Table of longitudinal speed of sound, shear modulus and maximum zone-centre phonon frequency without LO shift for crystals of three elements

The values in the following table are longitudinal speed of sound, shear modulus and maximum zone-centre phonon frequency without LO shift for 15 crystals of three elements, all computed with HSE06 in the unnamed code.

```json
[
  {"crystal": "ZrNbC2", "structure": "P-3m1", "longitudinal speed of sound (km/s)": 8.85, "shear modulus (GPa)": 214.76, "max. phonon at Γ, no LO shift (cm⁻¹)": 710},
  {"crystal": "Ti2TaSi2", "structure": "P4/mbm", "longitudinal speed of sound (km/s)": 6.82, "shear modulus (GPa)": 119.74, "max. phonon at Γ, no LO shift (cm⁻¹)": 468},
  {"crystal": "Ta2Al3Ir", "structure": "P6_3/mmc", "longitudinal speed of sound (km/s)": 5.59, "shear modulus (GPa)": 119.14, "max. phonon at Γ, no LO shift (cm⁻¹)": 543},
  {"crystal": "Ta2Al3Rh", "structure": "P6_3/mmc", "longitudinal speed of sound (km/s)": 5.89, "shear modulus (GPa)": 115.78, "max. phonon at Γ, no LO shift (cm⁻¹)": 534},
  {"crystal": "Nb2CuSi2", "structure": "Immm", "longitudinal speed of sound (km/s)": 7.05, "shear modulus (GPa)": 113.14, "max. phonon at Γ, no LO shift (cm⁻¹)": 457},
  {"crystal": "AlCu2Mo", "structure": "P4/mmm", "longitudinal speed of sound (km/s)": 6.03, "shear modulus (GPa)": 86.13, "max. phonon at Γ, no LO shift (cm⁻¹)": 302},
  {"crystal": "Nb5WMo4", "structure": "P4/mmm", "longitudinal speed of sound (km/s)": 5.71, "shear modulus (GPa)": 74.07, "max. phonon at Γ, no LO shift (cm⁻¹)": 269},
  {"crystal": "PdIrO2", "structure": "R-3m", "longitudinal speed of sound (km/s)": 5.22, "shear modulus (GPa)": 64.70, "max. phonon at Γ, no LO shift (cm⁻¹)": 699},
  {"crystal": "Y3InO", "structure": "Pm-3m", "longitudinal speed of sound (km/s)": 4.98, "shear modulus (GPa)": 49.01, "max. phonon at Γ, no LO shift (cm⁻¹)": 385},
  {"crystal": "ZrCuN2", "structure": "P3m1", "longitudinal speed of sound (km/s)": 6.18, "shear modulus (GPa)": 42.87, "max. phonon at Γ, no LO shift (cm⁻¹)": 630},
  {"crystal": "Y3Zn2Au", "structure": "P4/mmm", "longitudinal speed of sound (km/s)": 4.09, "shear modulus (GPa)": 37.51, "max. phonon at Γ, no LO shift (cm⁻¹)": 157},
  {"crystal": "MgScCu2", "structure": "Heusler", "longitudinal speed of sound (km/s)": 5.06, "shear modulus (GPa)": 35.93, "max. phonon at Γ, no LO shift (cm⁻¹)": 267},
  {"crystal": "CaSiF6", "structure": "Fm-3m", "longitudinal speed of sound (km/s)": 6.49, "shear modulus (GPa)": 28.38, "max. phonon at Γ, no LO shift (cm⁻¹)": 719},
  {"crystal": "InCuSn", "structure": "half-Heusler", "longitudinal speed of sound (km/s)": 3.59, "shear modulus (GPa)": 24.88, "max. phonon at Γ, no LO shift (cm⁻¹)": 142},
  {"crystal": "La2CdCu", "structure": "P4/mmm", "longitudinal speed of sound (km/s)": 3.27, "shear modulus (GPa)": 19.85, "max. phonon at Γ, no LO shift (cm⁻¹)": 110}
]
```

Of all entries, ZrNbC2 shows the highest longitudinal speed of sound (8.85 km/s) and La2CdCu the lowest (3.27 km/s). In most pairs of crystals, the one with the higher longitudinal speed of sound also has the higher maximum zone-centre phonon frequency without LO shift.

Nb2CuSi2 and PdIrO2 go against this tendency. Nb2CuSi2 has the higher longitudinal speed of sound (7.05 km/s against 5.22 km/s), yet its maximum zone-centre phonon frequency without LO shift is lower (457 cm⁻¹ against 699 cm⁻¹). AlCu2Mo and Ta2Al3Ir form another exception: AlCu2Mo has the higher longitudinal speed of sound (6.03 km/s against 5.59 km/s), yet its maximum zone-centre phonon frequency without LO shift, 302 cm⁻¹, is lower than the 543 cm⁻¹ of Ta2Al3Ir. Taking the 3 crystals that contain niobium separately, their mean longitudinal speed of sound comes to 7.20 km/s, while the others average 5.27 km/s.